**Computed band gap and mean nearest-neighbour distance of sheets that contain silicon**

We compute the band gap and mean nearest-neighbour distance of 11 sheets that contain silicon with PBE, using GPAW, and collect the results in the table.

```json
[
  {"crystal": "SiS2", "band gap (eV)": 3.406, "mean nearest-neighbour distance (Å)": 2.15},
  {"crystal": "Si3GeC4", "band gap (eV)": 2.383, "mean nearest-neighbour distance (Å)": 1.80},
  {"crystal": "SiGe3C4", "band gap (eV)": 2.188, "mean nearest-neighbour distance (Å)": 1.83},
  {"crystal": "Si3AsP2", "band gap (eV)": 1.724, "mean nearest-neighbour distance (Å)": 2.31},
  {"crystal": "CrSiTeS2", "band gap (eV)": 0.927, "mean nearest-neighbour distance (Å)": 2.30},
  {"crystal": "SiGeSn2Se2S6", "band gap (eV)": 0.583, "mean nearest-neighbour distance (Å)": 2.44},
  {"crystal": "SiSe2", "band gap (eV)": 0.472, "mean nearest-neighbour distance (Å)": 2.49},
  {"crystal": "SiSnSe2S2", "band gap (eV)": 0.195, "mean nearest-neighbour distance (Å)": 2.45},
  {"crystal": "Si2Sn2TeSe3S4", "band gap (eV)": 0.000, "mean nearest-neighbour distance (Å)": 2.46},
  {"crystal": "SiSnTe2S2", "band gap (eV)": 0.000, "mean nearest-neighbour distance (Å)": 2.52},
  {"crystal": "SiTe2", "band gap (eV)": 0.000, "mean nearest-neighbour distance (Å)": 2.73}
]
```

- At 2.73 Å, the mean nearest-neighbour distance of SiTe2 exceeds that of every other crystal here, and at 1.80 Å, the mean nearest-neighbour distance of Si3GeC4 falls below all the rest.
- A larger mean nearest-neighbour distance tends to go with a smaller band gap in this set.
- An exception is SiS2, whose mean nearest-neighbour distance of 2.15 Å is larger than that of Si3GeC4 (1.80 Å), while its band gap, 3.406 eV, is larger than that of Si3GeC4, 2.383 eV.